The table lists the net spin moment per atom and density of states near the Fermi level of 11 crystals that contain nitrogen, calculated with WC in GPAW. The crystal structures were relaxed with PBEsol before these calculations.

| crystal | net moment per atom (μB) | DOS within 0.2 eV of the Fermi level (states/eV per atom) |
|---|---|---|
| Co4N (Pm-3m) | 1.216 | 1.3 |
| Fe4N (Pm-3m) | 1.477 | 1.1 |
| Fe3N (P6_322) | 1.383 | 0.9 |
| CrMoN2 (P4/mmm) | 0.460 | 0.7 |
| TiCr3N4 (Pm-3m) | 0.892 | 0.7 |
| TaVN2 (P4/mmm) | 0.185 | 0.7 |
| CrMoN2 (R-3m) | 0.654 | 0.6 |
| MnBeN2 (P6_3/mmc) | 0.250 | 0.4 |
| ZrHfCrN3 (I4mm) | 0.412 | 0.4 |
| Mg4VN4 (P-43m) | 0.111 | 0.3 |
| HfCrAlN3 (I4mm) | 0.400 | 0.2 |

Fe4N shows the largest net spin moment per atom in the table (1.477 μB). The smallest net spin moment per atom belongs to Mg4VN4 (0.111 μB). As a rule, the net spin moment per atom rises as the density of states near the Fermi level rises, although individual crystals deviate. One exception is TaVN2 compared with ZrHfCrN3. Its density of states near the Fermi level of 0.7 states/eV per atom exceeds the 0.4 states/eV per atom of ZrHfCrN3, while its net spin moment per atom of 0.185 μB is smaller than the 0.412 μB of ZrHfCrN3.